Formation energy and band gap of crystals that contain gallium

The following table holds calculated values. It gives the formation energy and band gap for 17 crystals that contain gallium. The calculations used r2SCAN in GPAW 26.7.0. The formula of each crystal gives its mean atomic mass. No calculation is involved in that value.

```
crystal              mean atomic mass (u)  formation energy (eV/atom)  band gap (eV)
Al5GaN6 (P31m)                       24.1                      -1.445            4.4
YScGaN3 (P3m1)                       40.9                      -1.367            1.2
GaN (WC type)                        41.9                       0.341            0.0
YGa7P8 (P3m1)                        51.5                      -0.547            1.2
Al3GaSb2As2 (P3m1)                   68.0                      -0.366            0.4
Al3GaIn2As6 (Cm)                     69.2                      -0.508            1.2
Ga13Ge2 (R-3m)                       70.1                       0.061            0.0
Al3Ga2Sb4As (Cm)                     78.2                      -0.304            0.9
Al3GaSb4 (P-43m)                     79.7                      -0.268            0.8
Ga2In3Tl3C6 (Pm)                     83.5                       1.069            0.0
AlGa3In2Sb2As4 (Cm)                  84.1                      -0.360            0.3
AlGaIn8As10 (Cm)                     88.2                      -0.418            0.3
GaMo3 (Cmmm)                         89.4                      -0.009            0.0
LaGa2Pd2 (I4/mmm)                    98.2                      -0.857            0.0
GaIn3Te3Se (Immm)                   109.5                      -0.375            0.0
AlGaIn6Te8 (Amm2)                   112.9                      -0.399            0.4
GaInTe3 (P6_3/mmc)                  113.5                      -0.183            0.0
```

Crystals with a higher formation energy mostly have a smaller band gap. Al3Ga2Sb4As and LaGa2Pd2 go against this tendency. The formation energy of Al3Ga2Sb4As is higher, at -0.304 eV/atom against -0.857 eV/atom. Yet its band gap is larger, at 0.9 eV against 0.0 eV. 3 crystals in the table contain nitrogen. Their mean formation energy is -0.824 eV/atom. The mean for the other crystals is -0.247 eV/atom.